Band gaps of crystals that contain yttrium

I calculated the band gaps of 11 crystals that contain yttrium with PBE, using GPAW 26.7.0, and collect the results in the table below. The structures used here had been relaxed with PBEsol in advance. The mean atomic mass follows from the formula and does not depend on the calculations.

```
crystal    structure  band gap (eV)  mean atomic mass (u)
Y2MgGe2       P4/mbm           0.00                    69
LaYBr3Cl3        P-6           3.50                    72
YScO3       P6_3/mmc           3.27                    36
YCuTe2          P3m1           0.44                   102
YAl7N8        P4/mmm           0.43                    24
YHO2            Pnma           5.06                    30
YNi2P2        I4/mmm           0.00                    54
YAl6GaN8        C2/m           2.80                    27
YAlSe3      P6_3/mmc           0.15                    71
YAl2InN4        P2/m           1.48                    39
YSc3AlN5          Cm           0.26                    32
```

I find a clear difference in band gap between LaYBr3Cl3 and YAlSe3, 3.50 eV against 0.15 eV, even though their mean atomic masses are close at 72 u and 71 u. Knowing the mean atomic mass of a crystal here gives no clear indication of its band gap.